Computed minimum direct gap and electron affinity across films that contain fluorine

The table lists the minimum direct gap and electron affinity of 12 films that contain fluorine, calculated with PBE in the unnamed plane-wave code.

| crystal | crystal structure | film | minimum direct gap (eV) | electron affinity (eV) |
|---|---|---|---|---|
| KYF4(11-20) | – | 8 Å, K at the surface | 6.4 | 1.2 |
| BaF2(001) | Pnma | 4.0 Å | 6.4 | 1.4 |
| SrF2(311) | fluorite | 8.8 Å | 5.1 | 1.5 |
| SrClF(100) | P4/nmm | 8.3 Å | 5.1 | 1.5 |
| KCaCO3F(11-20) | P-6m2 | 5.2 Å | 3.8 | 1.7 |
| CaClF(11-20) | P6_3/mmc | 7.9 Å | 5.3 | 1.7 |
| NaHClF(11-20) | R3m | 4.1 Å | 5.3 | 2.2 |
| CaIF(11-20) | P6_3/mmc | 8.3 Å | 3.6 | 2.2 |
| BaCdPF(100) | P4/nmm | 13.1 Å | 1.1 | 2.5 |
| LuYSe2F2(11-20) | R-3m | 6.1 Å | 2.0 | 2.9 |
| RbTlSnF6(11-20) | P3m1 | 9.3 Å | 4.9 | 3.0 |
| AgHF2(10-10) | R-3m | 5.6 Å | 1.1 | 5.3 |

In most cases, the crystals with the larger electron affinity have the smaller minimum direct gap. CaClF(11-20) and SrF2(311) run against this tendency. CaClF(11-20) has the larger electron affinity of the two (1.7 eV against 1.5 eV), yet its minimum direct gap is larger (5.3 eV against 5.1 eV).